The values in the following table are elastic constant C12, Poisson's ratio and minimum optical phonon frequency for 8 crystals of space group F-43m, all computed with PBEsol in GPAW 26.7.0.

```
crystal,C12 (GPa),Poisson's ratio,min. optical phonon at Γ (cm⁻¹)
CsNaGeH6,15.67,0.273,115.03
KMg2Ga,20.45,0.335,86.96
Na2AuSn,36.59,0.325,69.46
Li2AuSn,58.55,0.308,116.32
Li2AlPd,62.97,0.300,202.26
LuYAgOs,93.29,0.328,96.00
TiAlIrRu,150.48,0.259,214.17
MgAl4CdO8,157.56,0.314,160.85
```

The Poisson's ratio is highest for KMg2Ga, with 0.335, and lowest for TiAlIrRu, with 0.259. There is a tendency for the minimum optical phonon frequency to go down as the Poisson's ratio goes up, with some exceptions. The tendency does not hold for MgAl4CdO8 and CsNaGeH6. Although MgAl4CdO8 has the higher Poisson's ratio, 0.314 compared with 0.273, its minimum optical phonon frequency of 160.85 cm⁻¹ is higher than the 115.03 cm⁻¹ of CsNaGeH6. Taking the 3 crystals that contain aluminium separately, their mean Poisson's ratio comes to 0.291, while the others average 0.314.

The calculations do not establish that each of these crystals can be made. Some of them are, for now, only on paper.